# Computed layer spacing, mean nearest-neighbour distance and energy above the bulk in sheets that contain tin

The layer spacing, mean nearest-neighbour distance and energy above the bulk shown below were computed for 8 sheets that contain tin using PBE+D3(BJ) in GPAW 26.7.0.

| crystal | form | layer spacing (Å) | mean nearest-neighbour distance (Å) | energy above the bulk (J/m²) |
|---|---|---|---|---|
| CuSnO2 | 4 layers | 4.30 | 2.027 | 0.39 |
| PtSnSeS3 | 2 layers | 5.40 | 2.448 | 0.45 |
| CdSnS2 | 3 layers | 7.57 | 2.543 | 0.42 |
| SnS2 | 5 layers | 5.84 | 2.580 | 0.33 |
| Sn2SeS3 | 2 layers | 5.89 | 2.604 | 0.34 |
| HfSnSe2S2 | 2 layers | 5.98 | 2.609 | 0.38 |
| SnTeS | 4 layers | 6.20 | 2.737 | 0.36 |
| SnPbI6 | 2 layers | 6.60 | 2.944 | 0.23 |

The highest energy above the bulk in the table belongs to PtSnSeS3 (0.45 J/m²), and the lowest to SnPbI6 (0.23 J/m²). On the whole, the mean nearest-neighbour distance is smaller where the energy above the bulk is higher, although the trend is not strict. Not every pair follows this pattern. Although HfSnSe2S2 has a higher energy above the bulk than SnS2, 0.38 J/m² versus 0.33 J/m², its mean nearest-neighbour distance of 2.609 Å is larger than that of SnS2, which is 2.580 Å.